Here we present mean nearest-neighbour distance, maximum zone-centre phonon frequency without LO shift and formation energy for 11 crystals that contain sulfur, all calculated with SevenNet-l3i5 in SevenNet.

| crystal | mean nearest-neighbour distance (Å) | max. phonon at Γ, no LO shift (cm⁻¹) | formation energy (eV/atom) |
|---|---|---|---|
| Li2Pd3SO8 (R-3m) | 1.8441 | 644.3 | -0.783 |
| Li4SnS3O (Cmc2_1) | 2.1603 | 519.4 | -1.210 |
| Si4Se7S (C2) | 2.2719 | 462.2 | -0.463 |
| Al2Hg3S6 (R3) | 2.3566 | 424.7 | -0.534 |
| In2Cu2SeS3 (C2) | 2.3825 | 294.2 | -0.480 |
| Ta2S5 (Cmmm) | 2.3829 | 375.8 | -0.675 |
| Zn2SeS (P6_3mc) | 2.3922 | 303.6 | -0.751 |
| VSi2BiS2 (P4mm) | 2.5763 | 325.9 | -0.124 |
| Cd5SeS4 (C2/m) | 2.7149 | 248.7 | -0.502 |
| Cd4Te3S (Pmm2) | 2.7289 | 229.5 | -0.496 |
| GeBi2S4 (I-4m2) | 2.7716 | 213.6 | -0.222 |

The maximum zone-centre phonon frequency without LO shift is highest for Li2Pd3SO8 (644.3 cm⁻¹) and lowest for GeBi2S4 (213.6 cm⁻¹). Crystals with a higher maximum zone-centre phonon frequency without LO shift tend to have a smaller mean nearest-neighbour distance. The trend does not hold for VSi2BiS2 and In2Cu2SeS3. Although VSi2BiS2 has the higher maximum zone-centre phonon frequency without LO shift (325.9 cm⁻¹ versus 294.2 cm⁻¹), its mean nearest-neighbour distance of 2.5763 Å is larger than the 2.3825 Å of In2Cu2SeS3.